### Calculated volume per atom and density of crystals that contain aluminium

Calculations with PBE in GPAW give the volume per atom and density of the 9 crystals that contain aluminium listed in the table below. One column stands apart: the mean atomic mass is fixed by the formula and is not a result of the calculations.

| crystal | structure | volume per atom (Å³) | mean atomic mass (u) | density (g/cm³) |
|---|---|---|---|---|
| Al3NiIrRu | P4mm | 13.182 | 72 | 9.09 |
| SrAl3Ga | I-4m2 | 22.476 | 48 | 3.52 |
| GaAlN2 | P4/mmm | 9.227 | 31 | 5.61 |
| BaSrAl7Ga | Cm | 22.877 | 48 | 3.51 |
| Al2S3 | Cc | 22.519 | 30 | 2.21 |
| TiAl2PbO6 | R32 | 10.682 | 41 | 6.30 |
| Al2BAs2P | I-4m2 | 19.365 | 41 | 3.51 |
| ScAlInN3 | P2_1 | 13.492 | 38 | 4.69 |
| Al3Ga | C2/m | 17.009 | 38 | 3.68 |

Crystals with a higher density tend to have a smaller volume per atom, though the rule is not without exceptions. Exceptions exist, and Al3NiIrRu and GaAlN2 provide one. Although Al3NiIrRu has the higher density of the two, 9.09 g/cm³ against 5.61 g/cm³, its volume per atom of 13.182 Å³ is larger than that of GaAlN2, 9.227 Å³. The atoms of Al3NiIrRu take up more room than those of GaAlN2, yet Al3NiIrRu is denser. The explanation is that its atoms are heavier on average, at 72 u against 31 u, and since density is mean atomic mass over volume per atom, the mass wins. Of all the crystals in the table, BaSrAl7Ga has the largest volume per atom, 22.877 Å³, and GaAlN2 the smallest, 9.227 Å³.